## Mean nearest-neighbour distance, density of states near the Fermi level and surface energy of films that contain carbon

Listed below are 13 films that contain carbon together with their mean nearest-neighbour distance, density of states near the Fermi level and surface energy. All values were obtained from PBE calculations performed in VASP 6.6.1.

| crystal | crystal structure | film | mean nearest-neighbour distance (Å) | DOS within 0.2 eV of the Fermi level (states/eV per atom) | surface energy (J/m²) |
|---|---|---|---|---|---|
| TaNbTeC(100) | Imm2 | 8.0 Å | 2.3126 | 0.527 | 0.954 |
| Ti2AlC(10-10) | P6_3/mmc | 10.6 Å | 2.2572 | 0.710 | 2.587 |
| ZrTa5C6(100) | C2/m | 14.4 Å | 2.1962 | 0.387 | 3.443 |
| WC(10-10) | NiAs type | 12.6 Å | 2.1731 | 0.321 | 2.481 |
| HfTiCN(110) | P4/mmm | 8.9 Å | 2.1422 | 0.243 | 1.433 |
| Nb2C(11-20) | CdI2 type | 6.3 Å | 2.1110 | 0.877 | 3.046 |
| NbC(0001) | P6_3/mmc | 8.9 Å | 2.1015 | 0.414 | 1.689 |
| TaNbC2(11-20) | P-6m2 | 5.6 Å | 2.0856 | 0.274 | 2.067 |
| Ti3VCN(100) | Imm2 | 6.1 Å | 2.0076 | 0.823 | 2.010 |
| V2CN(110) | P4/mmm | 6.2 Å | 1.9968 | 0.898 | 1.174 |
| Si3GeC2(100) | I-4m2 | 9.8 Å | 1.9655 | 0.138 | 0.970 |
| LaNi2B2C(100) | I4/mmm | 5.7 Å | 1.8616 | 0.545 | 1.703 |
| RbC8(10-10) | P6/mmm | 17.2 Å | 1.6193 | 0.369 | 2.334 |

The values of the surface energy and of the mean nearest-neighbour distance appear unrelated across these crystals. Within the table, the mean nearest-neighbour distance is largest for TaNbTeC(100), at 2.3126 Å, and smallest for RbC8(10-10), at 1.6193 Å.